Values of gap between filled and empty levels and maximum atomic spin moment in a set of point defects in crystals that contain selenium

We calculated the gap between filled and empty levels and maximum atomic spin moment of 9 point defects in crystals that contain selenium with PBEsol, using GPAW, and list them in the following table.

```
crystal     crystal structure                               defect  gap between filled and empty levels (eV)  max. spin moment of an atom (μB)
TiSeS                       –                      14.3% Fe, sheet                                      0.32                             1.374
Zn2SeS                    R3m           Bi-doped, cell of 28 atoms                                      0.14                             0.231
LiIn2CuSe4                I-4                             12.5% Ti                                      0.00                             0.601
InCuSe2                 I-42d                             12.5% Fe                                      0.00                             2.580
CdSe2                    Pa-3            I-doped, cell of 24 atoms                                      0.19                             0.256
NaBiSeS                   R3m  Bi-on-Se antisite, cell of 28 atoms                                      0.00                             0.144
GaInSeS                     –    As-doped, sheet, cell of 36 atoms                                      0.17                             0.172
SrLi4Se2I2             P4/mmm           Te-doped, cell of 36 atoms                                      0.09                             0.254
GaCuSe2                 I-42d           Co-doped, cell of 32 atoms                                      0.00                             1.597
```

The values of gap between filled and empty levels scatter without a clear dependence on maximum atomic spin moment.